We consider here 12 films that contain aluminium, whose mean nearest-neighbour distance, ionisation energy and minimum direct gap were computed with PBEsol in GPAW and are listed in the table that follows.

```
crystal          crystal structure                     film  mean nearest-neighbour distance (Å)  ionisation energy (eV)  minimum direct gap (eV)
Al2Ge2O7(001)                 C2/c                    9.1 Å                               1.7607                   7.970                    3.298
Al4SiO8(001)                  C2/m                   22.1 Å                               1.7757                   6.609                    2.627
Al3In2N5(001)                    –  10 Å, In at the surface                               2.0301                   2.026                    1.581
Al2TeC(11-20)                  R3m                   10.8 Å                               2.1051                   4.597                    0.564
AlIn2P2N(11-20)               P3m1                    5.8 Å                               2.2309                   5.163                    0.707
AlAs(11-20)               wurtzite                   10.0 Å                               2.4370                   5.474                    1.667
Al3SbAs2(100)                 Imm2                    4.1 Å                               2.4443                   5.479                    1.791
AlGa2As3(11-20)               P3m1                    8.0 Å                               2.4461                   5.133                    1.392
AlIn4SbP4(100)                 I-4                    9.3 Å                               2.4897                   4.574                    1.019
SrAl2Si2(11-20)                  –   8 Å, Sr at the surface                               2.6005                   3.675                    0.785
AlAgTe2(11-20)                P3m1                    8.8 Å                               2.6259                   5.299                    1.340
Al4GaSb5(100)                 Imm2                    8.7 Å                               2.6486                   4.835                    0.663
```

- No crystal in the table exceeds Al2Ge2O7(001) in minimum direct gap (3.298 eV), and none falls below Al2TeC(11-20) (0.564 eV).
- The ionisation energy and the minimum direct gap broadly rise together: where the one is higher, the other is usually larger as well.
- Compare AlIn2P2N(11-20) with Al3In2N5(001): the ionisation energy is higher for AlIn2P2N(11-20) (5.163 eV, against 2.026 eV), whereas the minimum direct gap is smaller (0.707 eV, against 1.581 eV).